The formation energy and volume per atom of 8 crystals of space group Fm-3m are shown below. They were computed with Quantum ESPRESSO at the WC level.

```
crystal    formation energy (eV/atom)  volume per atom (Å³)
Sr2ZrTiO6                      -3.284                12.911
NaRePb2O6                      -1.434                13.305
Ba2ZrTiO6                      -3.301                13.533
K2GaAgF6                       -2.381                15.525
Cs2NaAgF6                      -2.131                17.265
Cs2KAgF6                       -2.134                19.373
YAl3                           -0.103                19.516
YAg3                           -0.246                19.635
```

- Most crystals with a larger volume per atom also show a higher formation energy.
- Compare K2GaAgF6 and NaRePb2O6. The volume per atom is 15.525 Å³ for K2GaAgF6 and 13.305 Å³ for NaRePb2O6. The formation energy is -2.381 eV/atom for K2GaAgF6 and -1.434 eV/atom for NaRePb2O6. So K2GaAgF6 has the larger volume per atom but the lower formation energy.
- The volume per atom ranges from 12.911 Å³ for Sr2ZrTiO6 to 19.635 Å³ for YAg3.